The table below lists the formation energy, net spin moment per atom outside the frozen 4f shells and volume per atom of 6 crystals of space group C2/m, all calculated with PBE+U in VASP.

| crystal | formation energy (eV/atom) | net moment per atom, without frozen 4f (μB) | volume per atom (Å³) |
|---|---|---|---|
| NdGdBiSb3 | -0.725 | 0.00 | 29.7 |
| Nd2Mn3Sb3O14 | -2.448 | 0.18 | 12.8 |
| Sr2NdV3O8 | -2.919 | 0.43 | 13.5 |
| TbV7O12 | -2.587 | 0.70 | 10.9 |
| Pr2Eu2Mg7Ge6 | -0.531 | 0.83 | 23.8 |
| EuDyCoGe2 | -0.619 | 1.42 | 21.6 |

In most cases a larger volume per atom goes with a higher formation energy. One exception concerns NdGdBiSb3 and Pr2Eu2Mg7Ge6. The volume per atom is larger for NdGdBiSb3 (29.7 Å³) than for Pr2Eu2Mg7Ge6 (23.8 Å³), while the formation energy of NdGdBiSb3, at -0.725 eV/atom, is lower than that of Pr2Eu2Mg7Ge6, at -0.531 eV/atom. Taking the 3 crystals that contain oxygen on their own gives a mean formation energy of -2.651 eV/atom, while the rest of the table averages -0.625 eV/atom.